Crystals that contain nitrogen and their calculated transverse speed of sound and density

The entries in the table are the transverse speed of sound and density of 15 crystals that contain nitrogen, computed with rev-vdW-DF2 in CP2K 2026.2.

```
crystal  structure  transverse speed of sound (km/s)  density (g/cm³)
AlN      rock salt                               7.4             4.05
WN        wurtzite                               2.3            14.03
ScN      rock salt                               6.1             4.31
NbN         I4_1md                               5.4             8.07
TiMoN2      P4/mmm                               4.1             7.23
SrHfN2        R-3m                               3.7             8.55
InBSbN        P3m1                               2.6             6.05
NbN      NiAs type                               4.8             8.09
InN      rock salt                               3.4             8.14
Au3N     ReO3 type                               1.2            12.67
HfTiN2      P4/mmm                               4.2             9.94
GaAlN2       P-4m2                               4.9             4.63
TiNbN2      P4/mmm                               4.9             6.85
YSc2N3        Immm                               5.4             4.89
InN       wurtzite                               2.8             6.62
```

There is a general tendency in the table for the density to be lower when the transverse speed of sound is higher. NbN (NiAs type) and InBSbN show that the rule can fail. The transverse speed of sound is higher for NbN (NiAs type) (4.8 km/s) than for InBSbN (2.6 km/s), whereas the density is higher for NbN (NiAs type) (8.09 g/cm³) than for InBSbN (6.05 g/cm³). A further exception is found for HfTiN2 and InN (wurtzite). The transverse speed of sound of HfTiN2 is higher (4.2 km/s against 2.8 km/s), yet its density is higher (9.94 g/cm³ against 6.62 g/cm³). The highest transverse speed of sound in the table belongs to AlN (7.4 km/s), the lowest to Au3N (1.2 km/s). If we separate the 3 crystals that contain indium from the others, their mean transverse speed of sound is 2.9 km/s against 4.5 km/s.